**Table of minimum optical phonon frequency and bulk modulus for crystals that contain niobium**

Below are calculated values of the minimum optical phonon frequency and bulk modulus for 11 crystals that contain niobium. The method is SevenNet-l3i5, and the program is SevenNet.

```
crystal             min. optical phonon at Γ (cm⁻¹)  bulk modulus (GPa)
NbSi4Ge6Sn (C222)                              41.2                  66
Sr4NbBiO8 (C2/m)                             -209.1                  86
RbNb4O5F (P4/mmm)                              78.9                 141
TaNb3Sb2As2 (Pmm2)                             45.0                 154
Hf2Nb2Si3Ge (Pm)                               91.8                 154
Zr3NbO8 (Amm2)                                 72.5                 165
NbAlN2 (P-6)                                  162.9                 220
Ta2NbWP4 (P3m1)                                86.6                 229
ZrHfNb2VN5 (Imm2)                              55.7                 261
TaNbN2 (P321)                                 118.4                 270
Ti3NbCN3 (P4mm)                               137.0                 294
```

The minimum optical phonon frequency is highest for NbAlN2, with 162.9 cm⁻¹. It is lowest for Sr4NbBiO8, with -209.1 cm⁻¹. Most crystals with a higher bulk modulus also have a higher minimum optical phonon frequency. The rule is not strict. Compare ZrHfNb2VN5 with Hf2Nb2Si3Ge. The bulk modulus is higher for ZrHfNb2VN5 (261 GPa) than for Hf2Nb2Si3Ge (154 GPa). Still, the minimum optical phonon frequency of ZrHfNb2VN5 is lower, at 55.7 cm⁻¹ against 91.8 cm⁻¹. The minimum optical phonon frequency averages -19.2 cm⁻¹ over the 3 crystals that contain oxygen. Over the rest it averages 92.3 cm⁻¹. A negative entry in the table marks an imaginary phonon frequency. It indicates that the structure is unstable in this form.